Data on volume per atom, net spin moment per atom and density for crystals that contain ruthenium

Calculations with r2SCAN in VASP supplied the volume per atom, net spin moment per atom and density shown here for 11 crystals that contain ruthenium. Mean atomic mass is not a calculated result but follows from the chemical formula.

```
crystal              volume per atom (Å³)  net moment per atom (μB)  density (g/cm³)  mean atomic mass (u)
Li4NiRu3O8 (R-3m)                     9.1                     0.375            5.876                    32
IrRu2MoO8 (Pm)                       10.7                     0.089            7.963                    52
SrCaRu2O6 (Imm2)                     11.9                     0.400            5.963                    43
Co2NiRhRu (Cm)                       12.1                     1.151           10.409                    76
Sr2FeRuO6 (Fm-3m)                    12.2                     0.797            5.841                    43
AlCo2Ru (Heusler)                    12.4                     1.186            8.265                    61
Sr3Zr2RuO9 (P4/mmm)                  13.6                     0.144            5.602                    46
Ca2LaRuO6 (C2/m)                     13.9                     0.300            4.960                    42
CoRuMo2 (P3m1)                       14.1                     0.338           10.338                    88
Sr2LaRuO6 (R-3)                      14.8                     0.300            5.736                    51
RuGe2 (I4/mmm)                       15.1                     0.254            9.037                    82
```

Among all entries, Co2NiRhRu shows the highest density (10.409 g/cm³) and Ca2LaRuO6 the lowest (4.960 g/cm³). Crystals with a higher mean atomic mass mostly have a higher density as well, though not without exceptions. Sr3Zr2RuO9 and Li4NiRu3O8 run against this tendency: Sr3Zr2RuO9 has the higher mean atomic mass of the two (46 u against 32 u), yet its density is lower (5.602 g/cm³ against 5.876 g/cm³). More room per atom decides the case of Sr3Zr2RuO9 and Li4NiRu3O8: 13.6 Å³ against 9.1 Å³. With density equal to mean atomic mass over volume per atom, this makes Sr3Zr2RuO9 the less dense crystal despite its heavier atoms. Also against the trend: Sr2LaRuO6 has a higher mean atomic mass than SrCaRu2O6 (51 u vs. 43 u) but a lower density (5.736 g/cm³ vs. 5.963 g/cm³). For Sr2LaRuO6, the heavier atoms do not make it the denser crystal. Each atom occupies 14.8 Å³, compared with 11.9 Å³ for SrCaRu2O6, and density is mean atomic mass divided by volume per atom. That settles which of the two is less dense. Mean density: 5.992 g/cm³ for the 7 crystals that contain oxygen, 9.512 g/cm³ for the others.